### Effective electron masses of crystals that contain indium

VASP calculations at the SCAN level gave the effective electron masses of 13 crystals that contain indium shown in the table. The geometries were taken from earlier relaxations with PBEsol. Unlike the other columns, the mean atomic mass is not calculated but taken from the formula.

\begin{tabular}{lrrr}
\hline
crystal & structure & electron mass (mₑ) & mean atomic mass (u) \\
\hline
ScInB2N4 & P3m1 & 0.37 & 29.68 \\
Sc2AlInO6 & R3 & 0.49 & 32.77 \\
Al2GaInO6 & R3 & 0.31 & 33.45 \\
Al2Ga3InN6 & P3m1 & 0.21 & 38.50 \\
AlInCu2O4 & P-3m1 & 0.55 & 41.61 \\
NaInO2 & R-3m & 0.29 & 42.45 \\
Sc3In2N5 & R-3m & 0.64 & 43.45 \\
YGa2InO6 & P-3m1 & 0.31 & 43.92 \\
Ga3InN4 & Pm & 0.13 & 47.50 \\
LuGa2InO6 & R3 & 0.28 & 52.52 \\
Al2GaInSe6 & R3 & 0.08 & 71.23 \\
Lu3InN4 & P4/mmm & 0.25 & 86.97 \\
Al2GaIn2Sb5 & Cm & 0.03 & 96.21 \\
\hline
\end{tabular}

The effective electron mass ranges from 0.03 mₑ for Al2GaIn2Sb5 to 0.64 mₑ for Sc3In2N5. Crystals with a larger effective electron mass mostly have a lower mean atomic mass. Sc3In2N5 has a larger effective electron mass than Al2GaInO6 (0.64 mₑ against 0.31 mₑ), but its mean atomic mass is higher (43.45 u against 33.45 u). YGa2InO6 and Al2Ga3InN6 form another exception. Although YGa2InO6 has a larger effective electron mass than Al2Ga3InN6 (0.31 mₑ and 0.21 mₑ), the mean atomic mass of YGa2InO6 (43.92 u) is higher than that of Al2Ga3InN6 (38.50 u). For the 3 crystals that contain scandium, the mean effective electron mass is 0.50 mₑ. The rest have a mean of 0.24 mₑ.